The table summarizes PBE+U results from VASP for the net spin moment per atom and volume per atom of 8 crystals that contain oxygen. The mean atomic mass is included for reference. It follows from the formula and is not an outcome of the calculations.

| crystal | structure | mean atomic mass (u) | net moment per atom (μB) | volume per atom (Å³) |
|---|---|---|---|---|
| Cr4Tl2O9 | P-3c1 | 50.7 | 0.800 | 11.8 |
| Ca5TiMn4O15 | Pmm2 | 28.3 | 0.481 | 11.3 |
| Sr2CoB6O12 | R-3 | 23.4 | 0.143 | 11.1 |
| Ca2VNiO6 | Fm-3m | 28.6 | 0.116 | 11.2 |
| Mn4AlSiO8 | P-1 | 28.8 | 0.071 | 11.9 |
| NaCr4TlO8 | Pmmn | 40.2 | 0.000 | 12.5 |
| CrSnO4 | P2_1/c | 39.1 | 0.000 | 15.7 |
| TlCo3O4 | I4/m | 55.6 | 0.000 | 13.4 |

The volume per atom of Ca5TiMn4O15, 11.3 Å³, is close to that of Ca2VNiO6, 11.2 Å³. Their net spin moment per atom values, however, are clearly apart (0.481 μB for Ca5TiMn4O15 and 0.116 μB for Ca2VNiO6). Broadly, crystals with a larger volume per atom tend to have a smaller net spin moment per atom. Cr4Tl2O9 does not fit this tendency: its volume per atom is larger than that of Sr2CoB6O12 (11.8 Å³ against 11.1 Å³), yet its net spin moment per atom is larger (0.800 μB against 0.143 μB).